**Effective hole mass, effective electron mass and minimum direct gap for crystals that contain hafnium**

For 9 crystals that contain hafnium, effective hole mass, effective electron mass and minimum direct gap were calculated with vdW-DF-cx, using SIESTA 5.4.2. The crystal structures were relaxed beforehand with PBEsol. The mean atomic mass is not a calculated result. It follows from the formula.

\begin{tabular}{lrrrrr}
\hline
crystal & structure & hole mass (mₑ) & electron mass (mₑ) & minimum direct gap (eV) & mean atomic mass (u) \\
\hline
Hf3Si3N8 & R3 & 1.477 & 1.056 & 2.719 & 52.27 \\
Hf3N2O3 & Cmcm & 0.913 & 0.869 & 3.385 & 76.44 \\
HfAl2SnO6 & R3 & 1.284 & 0.784 & 3.007 & 44.72 \\
KLaHf2O6 & Amm2 & 1.317 & 0.615 & 3.724 & 63.10 \\
HfSi2SnO8 & Pm & 1.706 & 0.464 & 2.193 & 40.11 \\
BaCaHf2O6 & P4/mmm & 1.221 & 0.463 & 3.877 & 63.04 \\
HfGeO4 & Cmmm & 1.697 & 0.337 & 1.519 & 52.52 \\
HfSnO4 & P-4m2 & 1.742 & 0.283 & 1.954 & 60.20 \\
Sr2HfPbO6 & P4/mmm & 0.664 & 0.212 & 1.182 & 65.69 \\
\hline
\end{tabular}

The effective hole mass is largest for HfSnO4, at 1.742 mₑ, and smallest for Sr2HfPbO6, at 0.664 mₑ. Crystals with a higher mean atomic mass mostly have a smaller effective hole mass. HfSnO4 does not fit this trend. Its mean atomic mass is higher than that of HfAl2SnO6 (60.20 u against 44.72 u), yet its effective hole mass is larger (1.742 mₑ against 1.284 mₑ). Split by whether they contain tin, the crystals give mean effective hole mass values of 1.577 mₑ (3 crystals) and 1.215 mₑ (the rest).